The table below lists the band gap, electron affinity and ionisation energy of 8 films with (010) faces that contain sulfur. All values were calculated with PBE0@PBE in GPAW 26.7.0. Prior to these calculations, the structures were relaxed with PBEsol.

| crystal | crystal structure | film | band gap (eV) | electron affinity (eV) | ionisation energy (eV) |
|---|---|---|---|---|---|
| HfSnS4(010) | Pc | 18.9 Å | 1.887 | 4.96 | 6.847 |
| SrSnS3(010) | Pnma | 5.8 Å | 3.341 | 3.88 | 7.223 |
| SnS(010) | Pnma | 4.0 Å | 2.527 | 3.41 | 5.936 |
| Zn2SeS(010) | Cm | 9.7 Å | 4.068 | 2.92 | 6.986 |
| Zn4SeS3(010) | Cm | 7.7 Å | 4.438 | 2.80 | 7.242 |
| LiGaS2(010) | Pna2_1 | 11.8 Å | 4.795 | 2.72 | 7.519 |
| Rb2S(010) | Pnma | 10.1 Å | 3.137 | 0.85 | 3.985 |
| BaCSNCl(010) | P2_1/m | 6.9 Å | 5.693 | 0.78 | 6.477 |

Among the crystals in the table, HfSnS4(010) has the largest electron affinity, at 4.96 eV, and BaCSNCl(010) has the smallest electron affinity, at 0.78 eV. Crystals with a larger band gap generally have a smaller electron affinity, although the relation is not strict. A counterexample is provided by Zn2SeS(010) and Rb2S(010). With a band gap of 4.068 eV, Zn2SeS(010) exceeds the 3.137 eV of Rb2S(010) in this respect, yet its electron affinity is larger: 2.92 eV, as opposed to 0.85 eV for Rb2S(010).